The work function, density of states near the Fermi level and mean nearest-neighbour distance of films with (001) faces

Listed here are 14 films with (001) faces with their work function, density of states near the Fermi level and mean nearest-neighbour distance, all calculated with LDA using VASP.

```
crystal       crystal structure                     film  work function (eV)  DOS within 0.2 eV of the Fermi level (states/eV per atom)  mean nearest-neighbour distance (Å)
VO2(001)                 rutile                    4.1 Å                4.87                                                        0.6                                 1.80
PdAs2(001)                 Pa-3                    8.9 Å                5.13                                                        0.4                                 2.42
Ti2NbN3(001)             I4/mmm                    6.4 Å                3.48                                                        0.4                                 2.07
Al(001)                     fcc                    8.0 Å                4.44                                                        0.4                                 2.82
CuS(001)                   Cmcm                    5.3 Å                5.76                                                        1.0                                 2.21
Co2C(001)                  Pnnm                    7.1 Å                5.51                                                        1.5                                 1.83
Ag(001)                     fcc                    8.0 Å                4.65                                                        0.3                                 2.80
Ni3Sn4(001)                C2/m                    9.9 Å                4.57                                                        0.5                                 2.51
MgAg2(001)                 Immm                    4.4 Å                4.51                                                        0.3                                 2.80
NbC(001)              rock salt                    4.4 Å                3.73                                                        0.4                                 2.11
VReW(001)                     –  13 Å, Re at the surface                4.95                                                        0.6                                 2.52
Ru(001)                     fcc                    9.4 Å                5.23                                                        1.5                                 2.59
TiN(001)              rock salt                   16.8 Å                3.22                                                        0.4                                 2.06
SeS(001)                 P4/mmm                   16.5 Å                5.70                                                        0.5                                 2.59
```

There is a general tendency for a higher density of states near the Fermi level to be accompanied by a larger work function. Compare Ti2NbN3(001) with Ag(001): the density of states near the Fermi level is 0.4 states/eV per atom for Ti2NbN3(001) and 0.3 states/eV per atom for Ag(001), so higher for Ti2NbN3(001), whereas the work function of Ti2NbN3(001), 3.48 eV, is smaller than that of Ag(001), 4.65 eV. Another exception is found for Ni3Sn4(001) and PdAs2(001). Of the two, Ni3Sn4(001) has the higher density of states near the Fermi level, at 0.5 states/eV per atom against 0.4 states/eV per atom, but its work function (4.57 eV) is smaller than that of PdAs2(001) (5.13 eV). Of the crystals listed, CuS(001) has the largest work function (5.76 eV) and TiN(001) the smallest work function (3.22 eV).